Calculated density, mean nearest-neighbour distance and band gap of crystals of space group Pna2_1

The table lists the density, mean nearest-neighbour distance and band gap of 6 crystals of space group Pna2_1, calculated with PBEsol in VASP. The mean atomic mass requires no calculation beyond the formula.

```
crystal  density (g/cm³)  mean atomic mass (u)  mean nearest-neighbour distance (Å)  band gap (eV)
BeSiN2              3.24                 16.28                               1.7463          4.949
MgSiN2              3.13                 20.10                               1.8269          4.056
MgSiP2              2.28                 28.58                               2.3108          1.726
InAlN2              5.55                 42.45                               1.9555          1.597
MgSiAs2             3.57                 50.56                               2.4121          1.343
MgSiSb2             4.08                 73.98                               2.6290          0.695
```

A larger mean nearest-neighbour distance generally goes with a smaller band gap. An exception: MgSiP2, with a larger mean nearest-neighbour distance than InAlN2 (2.3108 Å against 1.9555 Å), has a band gap of 1.726 eV, which is larger than the 1.597 eV of InAlN2. The mean nearest-neighbour distance ranges from 1.7463 Å for BeSiN2 to 2.6290 Å for MgSiSb2.